For 9 crystals that contain cobalt, the product of resistivity and mean free path and Drude plasma energy listed here come from calculations with PBE, carried out in Quantum ESPRESSO.

```
crystal             resistivity × mean free path (×10⁻¹⁶ Ω m²)  Drude plasma energy (eV)
Al2Co (I4/mmm)                                          15.002                       3.5
GaCo (CsCl type)                                        13.809                       4.1
CoSi (CsCl type)                                         8.186                       5.5
CoAu (P4/mmm)                                            7.671                       6.4
CoPd3 (Cu3Au type)                                       6.683                       6.0
CoRh (WC type)                                           6.285                       6.2
CoTc (P4/mmm)                                            4.797                       7.0
CoIr (P4/mmm)                                            4.475                       7.6
CoRu (P4/mmm)                                            4.030                       7.8
```

At one end of the range stands Al2Co, whose product of resistivity and mean free path of 15.002 ×10⁻¹⁶ Ω m² is the largest here. At the other end is CoRu, with 4.030 ×10⁻¹⁶ Ω m². The product of resistivity and mean free path and the Drude plasma energy tend to pull in opposite directions: where the product of resistivity and mean free path is larger, the Drude plasma energy is usually lower. Not every crystal follows suit. Although CoAu exceeds CoPd3 in product of resistivity and mean free path, with 7.671 ×10⁻¹⁶ Ω m² against 6.683 ×10⁻¹⁶ Ω m², its Drude plasma energy of 6.4 eV is higher than that of CoPd3, which is 6.0 eV.